# Computed formation energy and volume per atom in crystals that contain palladium

In this table you will find 13 crystals that contain palladium. I computed their formation energy and volume per atom with r2SCAN, running the unnamed code. Unlike the other values, the mean atomic mass follows from the chemical formula and not from the calculations.

| crystal | mean atomic mass (u) | formation energy (eV/atom) | volume per atom (Å³) |
|---|---|---|---|
| Fe4Ni3PdB8 (Cm) | 37.0 | −0.1488 | 8.05 |
| PdRuO2 (R-3m) | 59.9 | −0.6916 | 11.48 |
| Na2PdF4 (P2_1/c) | 32.6 | −2.3346 | 13.63 |
| KYPdO3 (Imm2) | 47.1 | −2.0786 | 13.94 |
| Pd2Pt2SiGe (P-6m2) | 117.3 | −0.3051 | 14.65 |
| PdPt3Si4 (Cc) | 100.5 | −0.6549 | 14.99 |
| Pd2Si (antifluorite) | 80.3 | −0.6250 | 15.31 |
| Ti4PdPt3Si8 (Pm) | 69.2 | −0.4938 | 15.63 |
| AgPd (WC type) | 107.1 | −0.0697 | 15.98 |
| PdSn (NiAs type) | 112.6 | −0.4910 | 20.12 |
| InAgAuPd (P3m1) | 131.5 | −0.1581 | 20.55 |
| SrPdAs (P6_3/mmc) | 89.7 | −1.0897 | 23.73 |
| LaInPd (P-62m) | 120.0 | −0.8940 | 24.18 |

As a rough rule, the larger the volume per atom, the higher the mean atomic mass, with some exceptions. I would point to SrPdAs and Pd2Pt2SiGe as a case that goes against this. Although SrPdAs has the larger volume per atom (23.73 Å³, compared with 14.65 Å³), its mean atomic mass (89.7 u) is lower than that of Pd2Pt2SiGe (117.3 u). The volume per atom ranges from 8.05 Å³ for Fe4Ni3PdB8 up to 24.18 Å³ for LaInPd.